**Calculated lattice parameter c, band gap, volume per atom and formation energy of crystals of space group R-3m that contain sulfur**

This table contains calculated lattice parameter c, band gap, volume per atom and formation energy for 8 crystals of space group R-3m that contain sulfur. Method: HSE06. Program: VASP.

```
crystal    c (Å)  band gap (eV)  volume per atom (Å³)  formation energy (eV/atom)
Sn2TeS3  17.9242          0.807                26.114                      -0.309
Sn2SeS3  17.9831          1.664                24.405                      -0.398
GaAuS2   21.4540          1.570                20.201                      -0.467
InAuS2   21.8293          1.867                23.949                      -0.481
AlAuS2   21.3846          2.511                19.397                      -0.827
MgZnS2   20.4267          2.971                23.020                      -0.962
Sn2SO3   15.1699          3.181                16.471                      -1.219
YCuS2    21.2044          3.058                25.545                      -1.556
```

Of all entries, InAuS2 has the largest lattice parameter c, 21.8293 Å, and Sn2SO3 the smallest lattice parameter c, 15.1699 Å. In this set, the band gap shows no clear dependence on the lattice parameter c. In AlAuS2 21.3846 Å, GaAuS2 21.4540 Å, InAuS2 21.8293 Å, only one element changes, and the lattice parameter c increases with each step down its group. For GaAuS2 and YCuS2, the lattice parameter c is 21.4540 Å and 21.2044 Å respectively, nearly the same, whereas the band gap is 1.570 eV and 3.058 eV. Splitting the table into the 3 crystals that contain tin and the rest gives a mean lattice parameter c of 17.0257 Å for the first group and 21.2598 Å for the second.